The table lists the mean nearest-neighbour distance and density of 12 crystals of space group P4/mmm, calculated with MACE-MPA-0 in MACE. Unlike the other columns, the mean atomic mass follows directly from the formula.

```
crystal,mean atomic mass (u),mean nearest-neighbour distance (Å),density (g/cm³)
Hf2ZnPd,132,2.871,12.06
ZnNi6Ge,61,2.518,8.92
SrCaTi2O6,32,2.112,4.42
TiVC2,31,2.116,5.38
Al4CuPd,46,2.547,4.50
Eu2TeS,116,3.119,6.31
SrHf2PbO6,75,2.240,8.70
AlAgSn2O6,47,2.157,6.07
Ba2CaTi3O9,40,2.138,5.27
Sr2TiCrO6,37,2.118,5.10
La2TiVO6,47,2.123,6.31
Ba2TiMnO6,47,2.165,6.09
```

The highest density is found for Hf2ZnPd and the lowest for SrCaTi2O6, with 12.06 g/cm³ and 4.42 g/cm³. In most cases, a crystal with a higher density also has a higher mean atomic mass. TiVC2 has a higher density than Al4CuPd (5.38 g/cm³ against 4.50 g/cm³). Its mean atomic mass, at 31 u, is nevertheless lower than the 46 u of Al4CuPd. Density equals the mean atomic mass divided by the volume per atom. For Al4CuPd the volume per atom is 17.1 Å³, against 9.5 Å³ for TiVC2, which outweighs its heavier atoms and makes Al4CuPd the less dense crystal. A further exception: ZnNi6Ge has a higher density than Eu2TeS (8.92 g/cm³ against 6.31 g/cm³), while the mean atomic mass of ZnNi6Ge (61 u) is lower than that of Eu2TeS (116 u). Eu2TeS is less dense than ZnNi6Ge although its atoms are heavier. The reason is the larger volume per atom, 30.5 Å³ against 11.4 Å³, since density is the mean atomic mass divided by the volume per atom. Averaged over the 6 crystals that contain titanium, the density is 5.43 g/cm³, against 7.76 g/cm³ for the rest.